# Calculated minimum direct gap, electron affinity and ionisation energy of films that contain sulfur

The table lists the calculated minimum direct gap, electron affinity and ionisation energy of 7 films that contain sulfur, obtained with optB88-vdW in CP2K 2026.2. The structures had been relaxed with r2SCAN before these calculations.

```
crystal	crystal structure	film	minimum direct gap (eV)	electron affinity (eV)	ionisation energy (eV)
Ba2S3(110)	I4_1md	4.2 Å	1.77	2.586	4.29
Pb2TeS(11-20)	R-3m	4.4 Å	1.65	3.365	4.84
KHgS(001)	C2/m	21.3 Å	1.13	2.292	3.32
ZrS2(100)	Pca2_1	9.6 Å	1.40	3.361	4.59
HfSnS4(110)	Imma	7.7 Å	0.92	5.497	6.38
ZnHgSeS(11-20)	P3m1	4.1 Å	2.04	4.131	6.17
Zn3SeS2(010)	Imm2	11.6 Å	1.91	4.042	5.96
```

ZnHgSeS(11-20) has the largest minimum direct gap in the table (2.04 eV), and HfSnS4(110) has the smallest minimum direct gap (0.92 eV). In this set, the minimum direct gap does not follow the ionisation energy in any clear way.